Table of elastic constant C13, minimum direct gap and elastic constant C12 for crystals that contain oxygen

The table below collects the elastic constant C13, minimum direct gap and elastic constant C12 for 6 crystals that contain oxygen. Every value comes from a PBE calculation carried out in VASP.

| crystal | C13 (GPa) | minimum direct gap (eV) | C12 (GPa) |
|---|---|---|---|
| AlInHgO4 (R3m) | 117.0 | 0.2 | 108 |
| TaCd2BiO6 (R-3) | 92.0 | 2.0 | 121 |
| ScInCdO4 (R3m) | 84.8 | 1.2 | 124 |
| NaNbO3 (R3c) | 57.1 | 2.8 | 67 |
| Sr3LiNbO6 (R-3c) | 44.1 | 3.4 | 75 |
| CaZrSO2 (P4/mmm) | 34.0 | 2.6 | 74 |

As a rule, though not without exceptions, the crystals whose elastic constant C13 is higher are those whose minimum direct gap is smaller. Set against ScInCdO4, TaCd2BiO6 breaks the pattern: with 92.0 GPa its elastic constant C13 is higher than the 84.8 GPa of ScInCdO4, but with 2.0 eV its minimum direct gap is larger than the 1.2 eV of ScInCdO4. Of all entries, Sr3LiNbO6 has the largest minimum direct gap, at 3.4 eV, while AlInHgO4 has the smallest minimum direct gap, at 0.2 eV.